Calculations with MACE-MPA-0 in MACE gave the mean nearest-neighbour distance and maximum zone-centre phonon frequency without LO shift of 8 crystals that contain gold, which are listed here.

| crystal | mean nearest-neighbour distance (Å) | max. phonon at Γ, no LO shift (cm⁻¹) |
|---|---|---|
| Cu2AuSbO4 (P2/m) | 2.058 | 392.89 |
| Au4SO (P-43m) | 2.138 | 387.24 |
| LaAuO3 (R-3c) | 2.209 | 458.81 |
| GaAuS2 (P3m1) | 2.339 | 330.70 |
| Cu3Au (Cu3Au type) | 2.679 | 202.21 |
| AuRh3 (Cu3Au type) | 2.768 | 184.58 |
| InAu3 (Cu3Au type) | 2.992 | 121.00 |
| GaAuBi2 (P4/mmm) | 3.203 | 86.62 |

As a rule, though with exceptions, the crystals with a higher maximum zone-centre phonon frequency without LO shift have a smaller mean nearest-neighbour distance. The tendency does not hold for LaAuO3 and Cu2AuSbO4. Although LaAuO3 has the higher maximum zone-centre phonon frequency without LO shift, 458.81 cm⁻¹ compared with 392.89 cm⁻¹, its mean nearest-neighbour distance of 2.209 Å is larger than the 2.058 Å of Cu2AuSbO4. The maximum zone-centre phonon frequency without LO shift ranges from 86.62 cm⁻¹ for GaAuBi2 to 458.81 cm⁻¹ for LaAuO3.